Table of band gap and mean nearest-neighbour distance for crystals of space group R3m

Below are band gap and mean nearest-neighbour distance of 10 crystals of space group R3m. All values were calculated with r2SCAN+rVV10 in VASP 6.6.1.

```json
[
  {"crystal": "VGaC2", "band gap (eV)": 0.6, "mean nearest-neighbour distance (Å)": 1.903},
  {"crystal": "NbGaC2", "band gap (eV)": 0.5, "mean nearest-neighbour distance (Å)": 2.017},
  {"crystal": "TaGaC2", "band gap (eV)": 0.7, "mean nearest-neighbour distance (Å)": 2.019},
  {"crystal": "NbSiSnC", "band gap (eV)": 0.0, "mean nearest-neighbour distance (Å)": 2.151},
  {"crystal": "TaWN", "band gap (eV)": 0.0, "mean nearest-neighbour distance (Å)": 2.168},
  {"crystal": "In2CS", "band gap (eV)": 0.0, "mean nearest-neighbour distance (Å)": 2.273},
  {"crystal": "WSe2", "band gap (eV)": 1.2, "mean nearest-neighbour distance (Å)": 2.529},
  {"crystal": "TaGe2Sb", "band gap (eV)": 0.0, "mean nearest-neighbour distance (Å)": 2.645},
  {"crystal": "BiSbS3", "band gap (eV)": 0.8, "mean nearest-neighbour distance (Å)": 2.737},
  {"crystal": "Ge3Bi2Te6", "band gap (eV)": 0.0, "mean nearest-neighbour distance (Å)": 2.939}
]
```

Series with one element going down its group: VGaC2 0.6 eV, NbGaC2 0.5 eV, TaGaC2 0.7 eV. Band gap goes up and down. Here mean nearest-neighbour distance says little about band gap.